For 11 point defects in crystals that contain aluminium, substitution energy, change in volume per atom and maximum gap near the Fermi level were computed with PBE, using VASP 6.6.1, and are collected below.

| crystal | crystal structure | defect | substitution energy (eV) | change in volume (%) | max. gap near the Fermi level (eV) |
|---|---|---|---|---|---|
| YSc2AlN4 | P2/m | Hf-doped, cell of 32 atoms | -1.306 | -2.0 | 0.30 |
| AlGaIn2N4 | I-4 | Si-doped, cell of 32 atoms | -0.965 | -0.8 | 0.94 |
| Ga3AlN4 | P3m1 | O-doped, cell of 32 atoms | -0.774 | 1.3 | 1.80 |
| Al2AsP | R3m | S-doped, +1.2% biaxial strain in the (0001) plane, cell of 28 atoms | 0.149 | -0.7 | 1.54 |
| AlBi3O6 | R3 | Sn-doped, cell of 30 atoms | 0.339 | -3.0 | 1.08 |
| AlInCu2S4 | I-4 | Zn-doped, cell of 32 atoms | 0.445 | 1.9 | 0.57 |
| Al2GaN3 | Cm | Si-doped, cell of 36 atoms | 0.795 | 0.0 | 3.14 |
| GaAlN2 | R3m | Sn-doped, cell of 28 atoms | 3.216 | 3.2 | 2.03 |
| AlB2N3 | Imm2 | C-doped, cell of 30 atoms | 3.783 | 0.7 | 1.58 |
| MgAlGaO4 | Imma | Na-doped, cell of 28 atoms | 4.575 | 2.4 | 3.41 |
| AlN | P6_3/mmc | Ge-doped, cell of 32 atoms | 5.051 | 2.1 | 1.72 |

Set side by side, substitution energy and change in volume per atom mostly move in the same direction, a higher substitution energy going with a larger change in volume per atom. Compared with Si-doped AlGaIn2N4, Sn-doped AlBi3O6 has a higher substitution energy, 0.339 eV against -0.965 eV, and nevertheless a smaller change in volume per atom, -3.0 % against -0.8 %.

The defects are neutral, and their energies are for atoms exchanged with the pure elements.